Computed formation energy and mean nearest-neighbour distance for a set of crystals that contain rhenium

This table collects the calculated formation energy and mean nearest-neighbour distance of 8 crystals that contain rhenium. SevenNet 0.13.0 serves for all calculations, which use SevenNet-l3i5.

| crystal | structure | formation energy (eV/atom) | mean nearest-neighbour distance (Å) |
|---|---|---|---|
| Mn3In2Re3C2 | P4mm | 0.25 | 2.1431 |
| Ni2ReSi | Heusler | 0.13 | 2.5167 |
| ReMoS6 | P4/m | -0.06 | 2.2263 |
| Zr2V2ReW | C2/m | -0.24 | 2.7570 |
| Zr3HfV2Re6 | P3m1 | -0.39 | 2.7347 |
| K2ReBr6 | Fm-3m | -1.08 | 2.8102 |
| Sr2LiReO6 | Fm-3m | -2.33 | 2.0993 |
| Ba2LiReO6 | Fm-3m | -2.33 | 2.1402 |

Across the table, the mean nearest-neighbour distance gives no clear indication of the formation energy. The formation energy separates Mn3In2Re3C2 (0.25 eV/atom) from Ba2LiReO6 (-2.33 eV/atom), even though their mean nearest-neighbour distance nearly matches (2.1431 Å and 2.1402 Å). Calculations of this kind leave open whether each of these crystals can be synthesised. Some of them exist only as computed structures.